The table lists the density of states near the Fermi level and work function of 18 films with (010) faces, calculated with r2SCAN+rVV10 in VASP. The crystal structures were relaxed with PBE before these calculations.

| crystal | crystal structure | film | DOS within 0.2 eV of the Fermi level (states/eV per atom) | work function (eV) |
|---|---|---|---|---|
| CuSe2(010) | Pnnm | 9.3 Å | 0.51 | 5.33 |
| PtSi(010) | Pnma | 7.3 Å | 0.37 | 5.01 |
| B2AsN(010) | C2/m | 3.9 Å | 0.21 | 4.96 |
| TiIrSi2(010) | Pmc2_1 | 4.7 Å | 0.63 | 4.95 |
| TaNb2W2Mo(010) | – | 9 Å, Ta at the surface | 0.78 | 4.89 |
| AlMo3(010) | Immm | 8.8 Å | 0.81 | 4.88 |
| NiPtGe2(010) | Pmc2_1 | 18.2 Å | 0.45 | 4.83 |
| V3Ga(010) | Cmmm | 6.2 Å | 1.11 | 4.71 |
| TiMo2(010) | Fmmm | 4.6 Å | 1.49 | 4.61 |
| TaVH(010) | Fdd2 | 4.5 Å | 0.74 | 4.54 |
| WSiGe(010) | – | 8 Å, Ge at the surface | 0.54 | 4.50 |
| NbWSi4(010) | Cmmm | 8.0 Å | 0.38 | 4.44 |
| W3Si5Ge(010) | Fmm2 | 20.7 Å | 0.33 | 4.34 |
| TiAlAs(010) | Fdd2 | 11.1 Å | 0.62 | 3.89 |
| Hf4CN(010) | Cmmm | 7.6 Å | 0.74 | 3.58 |
| ZrTi5N6(010) | C2/m | 4.6 Å | 0.46 | 3.35 |
| Ba2PdO3(010) | Immm | 6.2 Å | 0.56 | 3.35 |
| Hf2TiN3(010) | Immm | 4.5 Å | 0.55 | 2.76 |

Across the table, TiMo2(010) is at the top end of the density of states near the Fermi level range with 1.49 states/eV per atom, and B2AsN(010) is at the bottom end with 0.21 states/eV per atom. Sorting by density of states near the Fermi level does not produce any recognizable order in the work function. WSiGe(010) and Hf2TiN3(010) have nearly the same density of states near the Fermi level (0.54 states/eV per atom and 0.55 states/eV per atom) but clearly different work function (4.50 eV and 2.76 eV). Crystals that contain molybdenum, 3 in total, average 1.03 states/eV per atom in density of states near the Fermi level, compared with 0.55 states/eV per atom for the remaining ones.